### Transverse speed of sound and shear modulus for a set of crystals of space group P1

So far, 9 crystals of space group P1 have been calculated with PET-OMAD-S in UPET 0.3.1, and their transverse speed of sound and shear modulus are listed in the table.

```
crystal,transverse speed of sound (km/s),shear modulus (GPa)
Sr4Hf4Pb4BiAs,1.5,21.82
InAgTeSe,1.8,23.94
Zn2Cd3TeSeS3,2.0,20.76
Ga4In2Sb3AsP2,2.3,28.90
Zn4PC4N7,2.4,18.99
GaIn5As2P4,2.4,29.56
AlGa2In3AsP5,2.8,33.93
Si5GeSn2,3.0,35.26
ZrHf2Si3N8,3.3,71.08
```

Where the shear modulus is higher, the transverse speed of sound is usually higher too. Against this trend, InAgTeSe has a higher shear modulus than Zn4PC4N7 (23.94 GPa and 18.99 GPa), but its transverse speed of sound of 1.8 km/s is lower than the 2.4 km/s of Zn4PC4N7. Among these crystals, ZrHf2Si3N8 has the highest transverse speed of sound (3.3 km/s) and Sr4Hf4Pb4BiAs the lowest (1.5 km/s).